Crystals of space group P4/mmm: shear modulus, mean nearest-neighbour distance and bulk modulus

The table lists the shear modulus, mean nearest-neighbour distance and bulk modulus of 11 crystals of space group P4/mmm, all calculated with PET-MAD-S 1.6 in UPET.

| crystal | shear modulus (GPa) | mean nearest-neighbour distance (Å) | bulk modulus (GPa) |
|---|---|---|---|
| ZnCd2Br4F2 | 11.1 | 2.3432 | 34 |
| CsSnICl2 | 9.7 | 3.0846 | 21 |
| SrCaPI | 28.2 | 3.0726 | 41 |
| AlPbS2F | 63.2 | 2.3312 | 93 |
| BaSrLi2Cl6 | 22.4 | 2.5958 | 44 |
| Lu2SeS | 43.2 | 2.7479 | 95 |
| CaSnSe2 | 29.3 | 2.9933 | 52 |
| Sc2AlGaAs4 | 40.9 | 2.6882 | 82 |
| NaSnBr2F | 8.8 | 2.7989 | 28 |
| Y2Sc5InN8 | 134.9 | 2.2814 | 177 |
| Cs2AuSbI6 | 9.6 | 3.1868 | 20 |

The bulk modulus and the shear modulus mostly go up together in this table. BaSrLi2Cl6 and SrCaPI break the tendency. The bulk modulus is higher for BaSrLi2Cl6 (44 GPa, against 41 GPa), while the shear modulus is lower for BaSrLi2Cl6 (22.4 GPa, against 28.2 GPa). The shear modulus is highest for Y2Sc5InN8 and lowest for NaSnBr2F: 134.9 GPa against 8.8 GPa.